The following table presents the volume per atom and density of 13 crystals that contain molybdenum, as calculated with MACE-MPA-0+D3(BJ) using MACE. The column for mean atomic mass is derived from the composition of each crystal rather than from the calculations.

| crystal | structure | volume per atom (Å³) | density (g/cm³) | mean atomic mass (u) |
|---|---|---|---|---|
| MgMoH2O5 | P-1 | 12.14 | 3.1 | 22.47 |
| WMoS4 | R3m | 17.58 | 6.4 | 68.01 |
| Mo2SeS3 | Pm | 18.20 | 5.6 | 61.18 |
| WMo3Se3S5 | P3m1 | 18.60 | 6.5 | 72.41 |
| MoSeS | R3m | 18.65 | 6.1 | 68.99 |
| MoSeS | Imm2 | 18.88 | 6.1 | 68.99 |
| WMoSe2S2 | P-6m2 | 19.24 | 7.2 | 83.64 |
| W2Mo2Se5S3 | P3m1 | 19.51 | 7.5 | 87.55 |
| Mo2Se3S | P-6m2 | 19.59 | 6.5 | 76.81 |
| NaMo3Se3 | P6_3/m | 20.02 | 6.5 | 78.25 |
| W3MoSe8 | P-6m2 | 20.54 | 8.6 | 106.60 |
| W3MoSe8 | Imm2 | 20.60 | 8.6 | 106.60 |
| MoTeS | Cm | 21.57 | 6.6 | 85.20 |

The values of the volume per atom span the interval between 12.14 Å³, found for MgMoH2O5, and 21.57 Å³, found for MoTeS. As a rule, though with some deviations, the crystals whose volume per atom is larger are also those whose mean atomic mass is higher. One deviation concerns Mo2Se3S and WMoSe2S2. The volume per atom is larger for Mo2Se3S, at 19.59 Å³ against 19.24 Å³, but the mean atomic mass of Mo2Se3S, 76.81 u, is lower than that of WMoSe2S2, 83.64 u.